### Table of band gap and electron affinity for sheets that contain chlorine

The following values of band gap and electron affinity were obtained from HSE06@PBE calculations in GPAW for 7 sheets that contain chlorine. All calculations use crystal structures that had previously been relaxed with r2SCAN+D3(BJ).

```
crystal            form  band gap (eV)  electron affinity (eV)
AlClO      single layer          7.506                   1.361
AlCl3          4 layers          6.734                   2.016
MgCd2Cl6   single layer          5.551                   3.368
CdCl2          3 layers          5.008                   3.899
Cd3Br4Cl2  single layer          4.604                   3.558
GaTeCl         2 layers          3.085                   3.922
Cd2I3Cl        2 layers          2.961                   3.927
```

Among these crystals, the electron affinity of Cd2I3Cl is the largest, at 3.927 eV. That of AlClO is the smallest, at 1.361 eV. The band gap broadly runs against the electron affinity: where the electron affinity is larger, the band gap is mostly smaller. The tendency does not hold for every pair. For CdCl2, the electron affinity is larger than for Cd3Br4Cl2 (3.899 eV and 3.558 eV), but the band gap is larger (5.008 eV and 4.604 eV). Among the crystals listed, 4 contain cadmium. Their mean electron affinity is 3.688 eV, compared with 2.433 eV for the rest. For CdCl2 and Cd2I3Cl, the electron affinity is nearly equal (3.899 eV and 3.927 eV), while the band gap differs markedly (5.008 eV and 2.961 eV).